We ran LDA calculations in CP2K for 13 selenium vacancies and report their defect formation energy, maximum shift of a host atom, outward shift of the neighbours and gap between filled and empty levels in the following table.

```
crystal       crystal structure                                                       defect  defect formation energy (eV)  max. shift of a host atom (Å)  mean outward shift of neighbours (Å)  gap between filled and empty levels (eV)
BiSbTeSe2                     –  Se vacancy (next to 1 Bi and 2 Sb), sheet, cell of 19 atoms                           1.3                           0.13                                 −0.03                                     0.342
BiSbTe2Se                    P1         Se vacancy (next to 2 Bi and 1 Sb), cell of 29 atoms                           1.5                           0.34                                 −0.09                                     0.297
BiSbSe3                       –  Se vacancy (next to 3 Bi and 3 Sb), sheet, cell of 34 atoms                           1.8                           0.23                                 −0.10                                     0.579
BiSb3Se6                      –            Se vacancy (site 4 of 6), sheet, cell of 19 atoms                           1.9                           0.23                                 −0.12                                     0.000
Bi4Se3                     R-3m                   Se vacancy (3-fold site), cell of 27 atoms                           1.9                           0.13                                 −0.13                                     0.125
Sb2Te2Se                   R-3m                                 Se vacancy, cell of 34 atoms                           2.0                           0.08                                 −0.08                                     0.000
Cd3Hg3Te4Se2                 Cm                   Se vacancy (site 1 of 2), cell of 23 atoms                           2.0                           1.45                                 −0.08                                     0.353
Al2GaInSe6                   R3                   Se vacancy (site 1 of 2), cell of 29 atoms                           2.1                           1.23                                 −0.05                                     0.646
Ga2Tl2Te3Se                Fmm2                                 Se vacancy, cell of 31 atoms                           2.2                           0.33                                 −0.21                                     0.086
Pb4Te3Se                   R-3m                                 Se vacancy, cell of 31 atoms                           2.3                           0.09                                 −0.08                                     0.000
Al2Se3                       Cc                   Se vacancy (site 3 of 3), cell of 29 atoms                           2.4                           1.17                                  0.07                                     1.865
Ga3InSe4                   P3m1                   Se vacancy (site 2 of 4), cell of 31 atoms                           3.1                           0.12                                 −0.12                                     0.250
MoTeSe                    P-6m2                                 Se vacancy, cell of 23 atoms                           3.6                           0.04                                 −0.01                                     0.000
```

The maximum shift of a host atom and the gap between filled and empty levels broadly follow each other in this table: where one is larger, the other is mostly larger. Compare the Se vacancy in BiSb3Se6 and the Se vacancy in Ga3InSe4: the Se vacancy in BiSb3Se6 has a larger maximum shift of a host atom, 0.23 Å against 0.12 Å, and still its gap between filled and empty levels of 0.000 eV is smaller than the 0.250 eV of the Se vacancy in Ga3InSe4.

The defects are neutral, and their energies are for atoms exchanged with the pure elements.